We calculated the minimum direct gaps of 11 crystals of three elements. The calculations used PBE and were run in FLEUR. Relaxation of the structures was done earlier, with PBEsol. The formula alone gives the mean atomic mass. No calculation was needed for it.

```json
[
  {"crystal": "HfSiO4", "structure": "I4_1/amd", "minimum direct gap (eV)": 5.89, "mean atomic mass (u)": 45.1},
  {"crystal": "RbKCl2", "structure": "R-3m", "minimum direct gap (eV)": 5.16, "mean atomic mass (u)": 48.9},
  {"crystal": "La2Br3Cl3", "structure": "P-6", "minimum direct gap (eV)": 3.53, "mean atomic mass (u)": 78.0},
  {"crystal": "GaBiO3", "structure": "R-3", "minimum direct gap (eV)": 3.08, "mean atomic mass (u)": 65.3},
  {"crystal": "AlGa2N3", "structure": "P6_3mc", "minimum direct gap (eV)": 2.54, "mean atomic mass (u)": 34.7},
  {"crystal": "Ag2GeO2", "structure": "C2/c", "minimum direct gap (eV)": 1.47, "mean atomic mass (u)": 64.1},
  {"crystal": "ZrPdSn", "structure": "half-Heusler", "minimum direct gap (eV)": 1.03, "mean atomic mass (u)": 105.5},
  {"crystal": "KMgBi", "structure": "P4/nmm", "minimum direct gap (eV)": 0.53, "mean atomic mass (u)": 90.8},
  {"crystal": "Rb2PdBr6", "structure": "Fm-3m", "minimum direct gap (eV)": 0.51, "mean atomic mass (u)": 84.1},
  {"crystal": "Al3As2N", "structure": "I-4m2", "minimum direct gap (eV)": 0.28, "mean atomic mass (u)": 40.8},
  {"crystal": "ScAlN2", "structure": "P4/nmm", "minimum direct gap (eV)": 0.23, "mean atomic mass (u)": 25.0}
]
```

Here the mean atomic mass and the minimum direct gap seem unrelated. Neither tracks the other in a clear way. The 3 crystals that contain oxygen have a mean minimum direct gap of 3.48 eV. The others have a mean of 1.73 eV.